### Gap between filled and empty levels, maximum shift of a host atom and defect formation energy of point defects in crystals that contain cadmium

The table below lists the gap between filled and empty levels, maximum shift of a host atom and defect formation energy of 15 point defects in crystals that contain cadmium. I calculate all values with r2SCAN in the unnamed plane-wave code.

| crystal | crystal structure | defect | gap between filled and empty levels (eV) | max. shift of a host atom (Å) | defect formation energy (eV) |
|---|---|---|---|---|---|
| In2CdSiAs4 | I-42m | As vacancy, cell of 31 atoms | 0.00 | 0.8 | 2.88 |
| Na3Li3CdBr8 | C2/m | Cd-on-Na antisite (site 1 of 2), cell of 30 atoms | 0.00 | 0.1 | 3.57 |
| CdHg2Se3 | P3m1 | Hg-on-Se antisite (next to 4 Hg), cell of 24 atoms | 0.15 | 0.6 | 1.79 |
| MgZnCdTe3 | P3m1 | Zn-on-Mg antisite (site 2 of 2), cell of 48 atoms | 1.51 | 0.1 | 1.06 |
| ZnCd3Te2Se2 | P3m1 | Cd-on-Se antisite (next to 1 Cd and 3 Zn), cell of 32 atoms | 0.02 | 0.2 | 3.48 |
| CdHgTeS | P-4m2 | Te vacancy (next to 4 Hg), cell of 31 atoms | 0.78 | 2.8 | 1.15 |
| MgCdSn2O6 | R3 | Cu interstitial, cell of 41 atoms | 0.00 | 0.3 | 3.63 |
| MgZnCd2TeS3 | Pm | S interstitial, cell of 33 atoms | 1.35 | 0.9 | 1.31 |
| Cd5HgSeS5 | P31m | H interstitial, cell of 37 atoms | 0.00 | 0.5 | 1.40 |
| Ga2CdO4 | spinel | Cd-on-Ga antisite, cell of 28 atoms | 0.00 | 0.2 | 3.98 |
| Mg2Zn3CdO6 | P3m1 | Zn-on-Cd antisite, cell of 48 atoms | 2.08 | 0.1 | -0.53 |
| MgZn3Cd2O6 | Cm | Cd vacancy (site 1 of 2), cell of 35 atoms | 0.00 | 0.2 | 5.31 |
| Zn4Cd2Te3S3 | Cm | Cd vacancy (next to 2 S and 2 Te), cell of 35 atoms | 1.09 | 1.0 | 2.14 |
| Cd2SnS3 | P-3m1 | Ar interstitial, cell of 25 atoms | 0.46 | 2.2 | 3.72 |
| Cd4SeS3 | P3m1 | Cu interstitial, cell of 33 atoms | 0.00 | 0.1 | 2.08 |

The mean gap between filled and empty levels is 1.01 eV among the crystals that contain zinc (there are 6) and 0.15 eV among the others. Crystals with a larger gap between filled and empty levels mostly have a lower defect formation energy, though not without exception. The Ar interstitial in Cd2SnS3 and the H interstitial in Cd5HgSeS5 go against this: the Ar interstitial in Cd2SnS3 has the larger gap between filled and empty levels (0.46 eV against 0.00 eV), yet its defect formation energy is higher, 3.72 eV against 1.40 eV. The defect energies are for neutral defects, with atoms exchanged with the pure elements.